## Table of effective electron mass and effective hole mass for crystals of three elements

The table below gives calculated effective electron mass and effective hole mass for 13 crystals of three elements, obtained with LDA as implemented in PySCF. The crystal structures had been relaxed beforehand with rev-vdW-DF2, not with the method used for these calculations.

```
crystal	structure	electron mass (mₑ)	hole mass (mₑ)
SnPbBr4	P2/m	0.4	0.885
Ge3SnS4	Pm	0.2	0.414
B2PN	P-6m2	0.3	0.113
LiSbO2	P4mm	1.1	0.942
CdPbBr4	P2/m	0.6	1.187
CaPbCl4	P4/nmm	0.6	1.773
Ge2SeS	P2_1/m	0.2	0.442
W2Te3Se	P-6m2	0.4	0.509
W3TeS5	Cm	0.5	0.747
CdPbCl4	P2/m	0.6	1.348
PtSn3Se8	C2/m	0.3	0.225
Sc2Ge2Te5	P-3m1	0.4	0.570
Ge3SnO4	Pm	0.6	0.582
```

In most cases, the entries with a larger effective electron mass are also those with a larger effective hole mass. The trend does not hold for LiSbO2 and CaPbCl4. Although LiSbO2 has the larger effective electron mass of the two (1.1 mₑ versus 0.6 mₑ), its effective hole mass of 0.942 mₑ is smaller than that of CaPbCl4 (1.773 mₑ).